# Results for films with (110) faces: density of states near the Fermi level, mean nearest-neighbour distance and surface energy

Listed here are density of states near the Fermi level, mean nearest-neighbour distance and surface energy for 9 films with (110) faces. The values were obtained from calculations with LDA in VASP.

```
crystal        crystal structure   film  DOS within 0.2 eV of the Fermi level (states/eV per atom)  mean nearest-neighbour distance (Å)  surface energy (J/m²)
W2Mo(110)                   Cmme  3.8 Å                                                       1.08                                 2.45                   3.63
LiInO(110)                P4/mmm  6.2 Å                                                       0.18                                 2.08                   0.65
Fe2CoNi(110)              P4/mmm  6.0 Å                                                       1.04                                 2.35                   2.50
ZrN(110)               rock salt  8.0 Å                                                       0.52                                 2.17                   3.14
VN(110)              zinc blende  4.6 Å                                                       0.94                                 1.83                   2.01
Co2NiSi6(110)               Immm  6.1 Å                                                       0.31                                 2.26                   1.61
Si2Sn(110)              I4_1/amd  7.0 Å                                                       0.41                                 2.48                   1.11
AlRe2B2(110)                Cmmm  8.8 Å                                                       0.56                                 2.07                   3.21
TiN(110)               rock salt  7.4 Å                                                       0.51                                 2.00                   3.31
```

The surface energy ranges from 0.65 J/m² for LiInO(110) to 3.63 J/m² for W2Mo(110). Where the surface energy is higher, the density of states near the Fermi level is usually higher too. An exception is seen for TiN(110) and Fe2CoNi(110): TiN(110) has the higher surface energy of the two (3.31 J/m² against 2.50 J/m²), yet its density of states near the Fermi level is lower (0.51 states/eV per atom against 1.04 states/eV per atom). Another exception is found for ZrN(110) and VN(110). Although ZrN(110) has the higher surface energy (3.14 J/m² against 2.01 J/m²), its density of states near the Fermi level of 0.52 states/eV per atom is lower than that of VN(110) (0.94 states/eV per atom).